## Crystals of space group I4mm: computed formation energy and volume per atom

Below are 6 crystals of space group I4mm with their formation energy and volume per atom. The values were calculated with PBE, using VASP 6.6.1.

| crystal | formation energy (eV/atom) | volume per atom (Å³) |
|---|---|---|
| GaIn4SbAs4 | 0.01 | 24.73 |
| Mg2ZnHgO4 | −1.62 | 11.81 |
| Ir5Sn7 | −0.25 | 20.51 |
| ZrNbPb2O6 | −2.23 | 14.31 |
| Li5Sn7 | −0.18 | 22.81 |
| Rb2TaNbO6 | −2.57 | 17.04 |

GaIn4SbAs4 has the highest formation energy in the table (0.01 eV/atom). The lowest formation energy belongs to Rb2TaNbO6 (−2.57 eV/atom). As a tendency, a larger volume per atom goes with a higher formation energy. An exception is Rb2TaNbO6: its volume per atom is larger than that of Mg2ZnHgO4 (17.04 Å³ against 11.81 Å³), yet its formation energy is lower (−2.57 eV/atom against −1.62 eV/atom).